The table below lists the minimum direct gaps of 12 crystals of two elements, which I calculated with PBEsol+SOC in GPAW. Before these runs, the structures had already been relaxed with r2SCAN. I took the mean atomic mass directly from the formula, as it did not come out of the calculations.

\begin{tabular}{lrr}
\hline
crystal & mean atomic mass (u) & minimum direct gap (eV) \\
\hline
Li2Se (antifluorite) & 30.95 & 3.15 \\
AgCl (rock salt) & 71.66 & 2.80 \\
MgTe (wurtzite) & 75.95 & 2.06 \\
MgTe (zinc blende) & 75.95 & 2.01 \\
SiGe (zinc blende) & 50.36 & 1.59 \\
MgTe (NiAs type) & 75.95 & 1.57 \\
ZnSe (zinc blende) & 72.18 & 1.05 \\
Si3Ge (P3m1) & 39.22 & 0.59 \\
SiSn (zinc blende) & 73.40 & 0.46 \\
SiGe (I-4m2) & 50.36 & 0.41 \\
PtS (P4\_2/mmc) & 113.57 & 0.27 \\
K3Sb (P6\_3/mmc) & 59.76 & 0.26 \\
\hline
\end{tabular}

The minimum direct gap ranged from 0.26 eV for K3Sb up to 3.15 eV for Li2Se. There was no clear trend between the minimum direct gap and the mean atomic mass in this set. Taking only the 4 crystals that contain silicon, I got a mean minimum direct gap of 0.76 eV. The others gave a mean of 1.65 eV.